# Point defects in crystals that contain fluorine: maximum atomic spin moment, maximum shift of a host atom and maximum gap near the Fermi level

For 12 point defects in crystals that contain fluorine, the maximum atomic spin moment, maximum shift of a host atom and maximum gap near the Fermi level below were calculated with PBE in GPAW 26.7.0.

```
crystal    crystal structure                                                               defect  max. spin moment of an atom (μB)  max. shift of a host atom (Å)  max. gap near the Fermi level (eV)
KBiF6                   Ia-3                                         Bi vacancy, cell of 31 atoms                              0.64                          1.263                                0.87
CaCuF4                I4/mcm                                         Cu vacancy, cell of 23 atoms                              0.41                          0.310                                4.49
CsHF2                 I4/mcm                                          H vacancy, cell of 31 atoms                              0.37                          0.143                                4.66
CdF2                fluorite                                     F interstitial, cell of 25 atoms                              0.33                          0.100                                2.80
CdPtF6                   R-3                                         Pt vacancy, cell of 31 atoms                              0.31                          0.451                                1.73
BaZnBO3F                 P-6                                          B vacancy, cell of 27 atoms                              0.26                          1.213                                2.20
Mg3ZnF8                 Pmmm                            F vacancy (site 2 of 4), cell of 35 atoms                              0.14                          0.165                                3.18
NaBiBr2F2               P4mm  Na vacancy, +2% biaxial strain in the (001) plane, cell of 23 atoms                              0.13                          0.117                                1.67
YAgF4                   R-3m                            F vacancy (1-fold site), cell of 23 atoms                              0.11                          0.970                                1.98
AlF3                    Cmcm                            F vacancy (site 4 of 4), cell of 23 atoms                              0.10                          0.083                                4.61
BaSr3F8                Pm-3m                                          F vacancy, cell of 23 atoms                              0.03                          0.040                                5.07
BaSrF4                Pmn2_1                  F vacancy (next to 1 Ba and 2 Sr), cell of 23 atoms                              0.03                          0.077                                4.89
```

The maximum gap near the Fermi level tends to be smaller where the maximum shift of a host atom is larger. The Cu vacancy in CaCuF4 runs against this: its maximum shift of a host atom is larger than that of the Na vacancy in NaBiBr2F2 (0.310 Å against 0.117 Å), but its maximum gap near the Fermi level is larger (4.49 eV against 1.67 eV).